# Calculated electron affinity, ionisation energy and band gap across sheets that contain bromine

We compute the electron affinity, ionisation energy and band gap of 11 sheets that contain bromine with PBE+D3(BJ), using the unnamed code, and collect the results in the table.

\begin{tabular}{lrrrr}
\hline
crystal & form & electron affinity (eV) & ionisation energy (eV) & band gap (eV) \\
\hline
HfBrN & 2 layers & 3.97 & 6.1 & 2.122 \\
CrBr2 & single layer & 4.30 & 4.8 & 0.456 \\
AlBr3 & single layer & 3.00 & 7.0 & 4.015 \\
CaHBr & 2 layers & 2.70 & 6.9 & 4.165 \\
Nb2SeS3Br4 & 3 layers & 4.24 & 5.4 & 1.167 \\
CdBr2 & turned 180°, Br over Br & 4.07 & 7.2 & 3.120 \\
LiBiBr2Cl2 & 5 layers & 4.16 & 6.8 & 2.620 \\
AuBr & single layer & 3.39 & 5.3 & 1.948 \\
IrBr3 & single layer & 3.92 & 5.7 & 1.779 \\
NaLiNb2Br12 & single layer & 5.20 & 6.7 & 1.485 \\
CaCdBr4 & single layer & 3.99 & 7.4 & 3.396 \\
\hline
\end{tabular}

A higher ionisation energy tends to go with a larger band gap in this set. CdBr2 and CaHBr run against this tendency: CdBr2 has the higher ionisation energy of the two (7.2 eV against 6.9 eV), yet its band gap, 3.120 eV, is smaller than that of CaHBr, 4.165 eV.

Compare CaHBr and LiBiBr2Cl2: the ionisation energy is almost equal (6.9 eV, 6.8 eV), whereas the band gap differs clearly (4.165 eV, 2.620 eV). Of all entries, CaCdBr4 has the highest ionisation energy, at 7.4 eV, and CrBr2 has the lowest, at 4.8 eV.